Table of net spin moments per atom, calculated with PBE in GPAW 26.7.0, covering 11 crystals that contain oxygen. These calculations use geometries relaxed earlier with PBEsol. Unlike the other columns, the mean atomic mass follows from the formula alone.

```
crystal,structure,net moment per atom (μB),mean atomic mass (u)
GaFeO3,R3c,0.999,34.7
CdNi3O4,Pm-3m,0.733,44.1
AlFe3O6,R3,0.500,29.1
LaFeSb2O6,R3,0.500,53.4
CeZnSbO,P4/nmm,0.241,85.8
BaAl2RuO6,P2_1/m,0.217,38.8
SrCaHfRuO6,I-4,0.200,50.3
HfTi2WO8,Cmm2,0.139,48.8
TiAlGa2O6,R3,0.099,31.0
MnCuO2,P-1,0.000,37.6
ZrMn2SnO6,R3,0.000,41.6
```

Mean net spin moment per atom: 0.666 μB for the 3 crystals that contain iron, 0.204 μB for the rest. In this table the net spin moment per atom and the mean atomic mass show no clear relation.